Data on crystals that contain silicon: minimum optical phonon frequency and maximum zone-centre phonon frequency without LO shift

This table collects calculated minimum optical phonon frequency and maximum zone-centre phonon frequency without LO shift for 6 crystals that contain silicon, obtained with PET-OMAD-S+D3(BJ) as implemented in UPET. No calculation is needed for the mean atomic mass, which is determined by the formula.

```
crystal,structure,min. optical phonon at Γ (cm⁻¹),"max. phonon at Γ, no LO shift (cm⁻¹)",mean atomic mass (u)
AlCuSi2N4,I-4,153,884.6,25.34
Si5SnC6,Cm,129,895.2,27.60
TiSiGeN4,Pm,98,965.5,29.23
CdSiP2,I-42d,58,492.9,50.61
Si2GeSn3N8,Pm,-65,964.3,42.64
ZrSi4C5,R3m,-75,893.4,26.36
```

The maximum zone-centre phonon frequency without LO shift and the minimum optical phonon frequency show no clear relation in this table.

A negative value in the frequency columns marks an imaginary frequency. Such a value shows that the structure, in this form, is not stable.